The table lists the band gaps of 12 crystals with the spinel structure, calculated with HSE06 in VASP 6.6.1. The crystal structures were relaxed with PBEsol before these calculations. Mean atomic masses need no calculation of the kind above. They are read off the chemical formula.

```
crystal  mean atomic mass (u)  band gap (eV)
Sc2ZnS4                  40.5            1.5
In2HgS4                  79.8            1.5
Sc2CdS4                  47.2            1.9
Y2CdS4                   59.8            2.1
MgSc2S4                  34.6            2.6
MgIn2S4                  54.6            2.8
CdRh2O4                  54.6            2.9
Mg2SnO4                  33.0            3.8
CdAl2O4                  32.9            4.5
MgSc2O4                  25.5            5.7
ZnAl2O4                  26.2            5.9
Mg2TiO4                  22.9            6.3
```

There is a tendency for the band gap to be smaller when the mean atomic mass is higher. Y2CdS4 and Sc2ZnS4 go against this tendency. Y2CdS4 has the higher mean atomic mass (59.8 u against 40.5 u), yet its band gap is larger: 2.1 eV against 1.5 eV. Likewise, the band gap of CdRh2O4 is larger than that of MgSc2S4 (2.9 eV against 2.6 eV), even though CdRh2O4 has the higher mean atomic mass, 54.6 u against 34.6 u. Averaged over the 6 crystals that contain sulfur, the band gap is 2.1 eV. For the rest it is 4.8 eV.